The table lists band gap, electron affinity and ionisation energy for 7 films that contain carbon. We compute all values with PW91 in VASP 6.6.1. We take structures that were relaxed beforehand with PBE, not with the method of these calculations.

| crystal | crystal structure | film | band gap (eV) | electron affinity (eV) | ionisation energy (eV) |
|---|---|---|---|---|---|
| Ga2CS(11-20) | R3m | 7.0 Å | 0.98 | 4.270 | 5.245 |
| SiC2(11-20) | P3m1 | 5.9 Å | 0.39 | 4.737 | 5.129 |
| Si5C(11-20) | P3m1 | 3.6 Å | 0.63 | 4.453 | 5.084 |
| SiC(10-10) | P6_3mc | 10.7 Å, H-capped | 2.59 | 2.456 | 5.050 |
| Si3GeC2(100) | C2 | 10.2 Å | 0.21 | 4.644 | 4.856 |
| SnGeSiC(11-20) | P3m1 | 7.5 Å | 0.16 | 4.434 | 4.593 |
| TiSiC2(11-20) | P3m1 | 8.0 Å | 0.69 | 3.473 | 4.166 |

The band gap is largest for SiC(10-10) (2.59 eV) and smallest for SnGeSiC(11-20) (0.16 eV). The table shows the band gap mostly running against the electron affinity: larger electron affinity, smaller band gap. Compare SiC2(11-20) with SnGeSiC(11-20): the electron affinity of SiC2(11-20) is larger (4.737 eV against 4.434 eV), and still its band gap is larger, at 0.39 eV against 0.16 eV.